**Results on transverse speed of sound and Young's modulus for crystals of space group P31m that contain sulfur**

Listed below are the transverse speed of sound and Young's modulus of 6 crystals of space group P31m that contain sulfur. All values are calculated, with r2SCAN as the method and VASP 6.6.1 as the program.

<table>
<tr><th>crystal</th><th>transverse speed of sound (km/s)</th><th>Young's modulus (GPa)</th></tr>
<tr><td>Al2GaAg3S6</td><td>2.552</td><td>83</td></tr>
<tr><td>MgCd5SeS5</td><td>1.944</td><td>46</td></tr>
<tr><td>Hg6TeS5</td><td>1.371</td><td>39</td></tr>
<tr><td>AlGa2Ag3S6</td><td>2.277</td><td>71</td></tr>
<tr><td>Cd6TeS5</td><td>1.810</td><td>44</td></tr>
<tr><td>Cd5HgSeS5</td><td>1.730</td><td>44</td></tr>
</table>

Where the Young's modulus is higher, the transverse speed of sound is usually higher too. Averaged over the 3 crystals that contain cadmium, the Young's modulus is 45 GPa. For the remaining crystals the mean is 64 GPa. The highest Young's modulus in the table belongs to Al2GaAg3S6 (83 GPa), the lowest to Hg6TeS5 (39 GPa).